The table below lists the mean nearest-neighbour distance, Debye temperature and density of 14 crystals of space group Cm, all calculated with PET-OMAD-S in UPET.

| crystal | mean nearest-neighbour distance (Å) | elastic Debye temperature (K) | density (g/cm³) |
|---|---|---|---|
| MgZrAl4N6 | 1.914 | 704.6 | 3.7 |
| Ga3InBi2SbP | 2.549 | 194.2 | 6.4 |
| NaLiSi2Ge2N6 | 1.821 | 715.5 | 3.9 |
| MgZn4HgSe2S4 | 2.372 | 260.8 | 4.9 |
| Zr2TaNbN4 | 2.202 | 585.4 | 9.6 |
| TaNb2W3C5 | 2.160 | 521.1 | 13.2 |
| AlGaIn2As3P | 2.454 | 284.0 | 4.9 |
| Si9GeC2 | 2.071 | 603.3 | 2.9 |
| Sc3AlGaIn3N8 | 2.185 | 612.0 | 6.4 |
| Mg6Se5S | 2.529 | 226.3 | 3.1 |
| WMoAs2P2 | 2.362 | 451.4 | 8.7 |
| AlGa6Sb2As5 | 2.478 | 292.6 | 5.2 |
| Cu2HgPbSeS3 | 2.357 | 199.8 | 6.6 |
| ScAlInN3 | 2.000 | 482.6 | 4.8 |

In this set, Ga3InBi2SbP has the lowest Debye temperature, at 194.2 K, and NaLiSi2Ge2N6 the highest Debye temperature, at 715.5 K. There is a general tendency here: where the mean nearest-neighbour distance is larger, the Debye temperature is usually lower. Comparing AlGa6Sb2As5 and Cu2HgPbSeS3 shows an exception. The mean nearest-neighbour distance is larger for AlGa6Sb2As5 (2.478 Å) than for Cu2HgPbSeS3 (2.357 Å). The Debye temperature, however, is higher for AlGa6Sb2As5 (292.6 K) than for Cu2HgPbSeS3 (199.8 K). Averaged over the 5 entries that contain nitrogen, the Debye temperature comes to 620.0 K, against 337.1 K for the remaining crystals. The mean nearest-neighbour distance of WMoAs2P2 and of Cu2HgPbSeS3 is nearly identical, at 2.362 Å and 2.357 Å, yet the Debye temperature is 451.4 K for WMoAs2P2 and 199.8 K for Cu2HgPbSeS3.

Whether all of these crystals can be made is not something these calculations show. Some of them have only ever been modelled.